The following 12 crystals that contain tellurium are listed with their minimum direct gaps, as calculated with PW91 in the program GPAW. Structural relaxation was done beforehand with PBEsol, a different method from that of the calculations themselves. The column for mean atomic mass is derived from the formula rather than from the calculations.

```
crystal,mean atomic mass (u),minimum direct gap (eV)
Li4TeO5 (P-1),24,3.075
TiTe2O6 (P2_1/c),44,2.893
PbTe2O6 (P2_1/c),62,1.879
Cd3PbTe2Se2 (Cm),120,1.264
LiScTe2 (R-3m),77,1.136
LuTeF (R-3m),107,0.811
LiSbTe2 (R-3m),96,0.763
MgHgTeSe (Pmm2),108,0.453
Zn2Pb2Te3S (Pm),120,0.388
Cd3HgTe4 (Cm),131,0.329
GaAgTeSe (Cc),96,0.275
Ga2Tl2Te3Se (Fmm2),126,0.273
```

- Among these crystals, the minimum direct gap is largest for Li4TeO5 and smallest for Ga2Tl2Te3Se, at 3.075 eV and 0.273 eV respectively.
- There is a tendency for the mean atomic mass to be lower where the minimum direct gap is larger.
- One counterexample is Cd3PbTe2Se2, whose minimum direct gap of 1.264 eV is larger than that of GaAgTeSe (0.275 eV), although its mean atomic mass, 120 u, is higher than the 96 u of GaAgTeSe.